Point defects in crystals that contain silicon: distance to the site's neighbours and change in volume per atom

What follows is a table of 18 point defects in crystals that contain silicon, each given with its distance to the site's neighbours and change in volume per atom. None of these figures was measured: they come from calculations with MACE-MPA-0, carried out in MACE 0.3.16.

| crystal | crystal structure | defect | mean distance to neighbours (Å) | change in volume (%) |
|---|---|---|---|---|
| Si2GeO6 | C2 | 16.7% H | 1.9974 | 23.49 |
| SiC | Cm | 16.7% Sb | 2.1677 | 8.84 |
| CaSi | Cmcm | 25% Sb | 2.7881 | 5.94 |
| MgSiN2 | P3m1 | S-doped, cell of 36 atoms | 2.3119 | 5.60 |
| ZrHfSi2O8 | I-4m2 | Sb-doped, cell of 36 atoms | 1.8707 | 3.70 |
| Si3Ge7C6 | Cm | 8.33% P | 2.3317 | 3.41 |
| SiGeN2O | Cm | 16.7% Bi | 2.2288 | 2.90 |
| HfPtSi | Pnma | In-doped, cell of 24 atoms | 2.8048 | 2.68 |
| Ti2SiGe | Pmmm | 12.5% Sb | 2.8999 | 1.86 |
| Si3N4 | P6_3/m | 12.5% O | 1.8317 | 1.42 |
| Si | diamond | In-doped, cell of 54 atoms | 2.5363 | 1.37 |
| MgZnSi2O6 | R3 | 7.14% Ga | 1.9828 | 1.17 |
| Si7Ge5 | Cm | Al-doped, cell of 24 atoms | 2.4468 | 0.83 |
| CuRh2Si | Heusler | Pd-doped, cell of 32 atoms | 2.5700 | 0.38 |
| Si3Ge7 | R3m | Ga-doped, cell of 30 atoms | 2.4330 | 0.04 |
| Si5Ge6Sn | P3m1 | P-doped, cell of 48 atoms | 2.3960 | -0.68 |
| Si3Ge4Sn | Cm | 8.33% B | 2.1698 | -2.40 |
| Si3Ge | Imm2 | C-doped, cell of 32 atoms | 2.0630 | -3.55 |

Within this set, distance to the site's neighbours and change in volume per atom vary without an evident link. A close match in distance to the site's neighbours does not guarantee a close match in change in volume per atom. Si2GeO6 with 16.7% H and MgZnSi2O6 with 7.14% Ga lie at 1.9974 Å and 1.9828 Å in the one, yet at 23.49 % and 1.17 % in the other.